### Computed Fermi velocity and density of states near the Fermi level for a set of crystals that contain palladium

Listed below are the Fermi velocity and density of states near the Fermi level of 11 crystals that contain palladium, as obtained from calculations at the PBEsol level with Elk. The geometries were taken from an earlier relaxation with PBE. The mean atomic mass requires no calculation of the kind reported here, since it is fixed by the chemical formula.

| crystal | structure | mean Fermi velocity (×10⁵ m/s) | mean atomic mass (u) | DOS within 0.2 eV of the Fermi level (states/eV per atom) |
|---|---|---|---|---|
| Pd2Si | antifluorite | 5.53 | 80 | 0.604 |
| Zn2PdPt | P4/mmm | 7.84 | 108 | 0.322 |
| LiGa2Pd | Heusler | 10.01 | 63 | 0.264 |
| AgAu2Pd | F-43m | 8.91 | 152 | 0.309 |
| ScPd3 | Cu3Au type | 3.67 | 91 | 0.660 |
| Au3Pd | Cu3Au type | 7.99 | 174 | 0.341 |
| YbPdBi | half-Heusler | 1.18 | 163 | 2.206 |
| DyPdBi | half-Heusler | 0.55 | 159 | 2.900 |
| ScInPd2 | Heusler | 6.43 | 93 | 0.508 |
| NbPd3 | I4/mmm | 4.43 | 103 | 0.487 |
| FePd | CsCl type | 2.16 | 81 | 2.544 |

For most pairs of crystals in the table, the one with the higher density of states near the Fermi level has the lower Fermi velocity. Pd2Si and NbPd3 go against this tendency. Pd2Si has the higher density of states near the Fermi level of the two (0.604 states/eV per atom against 0.487 states/eV per atom). Yet its Fermi velocity is higher: 5.53 ×10⁵ m/s against 4.43 ×10⁵ m/s.